## Results: maximum atomic spin moment, volume per atom and band gap on the k-point mesh of crystals of three elements

For 8 crystals of three elements, we calculated the maximum atomic spin moment, volume per atom and band gap on the k-point mesh with PBE+U in VASP 6.6.1, and the results are collected below. Gaps under 0.1 eV are given as zero.

| crystal | max. spin moment of an atom (μB) | volume per atom (Å³) | gap on the k-point mesh (eV) |
|---|---|---|---|
| Gd2In9Ni3 (Cmcm) | 6.99 | 21.21 | 0.0 |
| Gd3Ga2Au6 (Im-3m) | 6.99 | 21.94 | 0.0 |
| Ba3EuF8 (P4mm) | 6.74 | 18.02 | 2.5 |
| Rb6Mn2O5 (C2/m) | 4.42 | 24.43 | 0.6 |
| NaMnF4 (P2_1/c) | 3.86 | 13.63 | 2.2 |
| MnCr4O10 (C2/m) | 3.52 | 13.32 | 0.0 |
| Li2CoF5 (C2/c) | 3.26 | 10.69 | 2.1 |
| V2Zn2O7 (C2/c) | 0.00 | 14.08 | 2.6 |

Crystals with a larger maximum atomic spin moment mostly show a larger volume per atom as well, with some exceptions. This does not hold for Gd2In9Ni3 and Rb6Mn2O5. The maximum atomic spin moment of Gd2In9Ni3 is larger (6.99 μB against 4.42 μB), but its volume per atom of 21.21 Å³ is smaller than the 24.43 Å³ of Rb6Mn2O5. Of the crystals in the table, 3 contain oxygen. Their mean maximum atomic spin moment is 2.65 μB, while that of the others is 5.57 μB.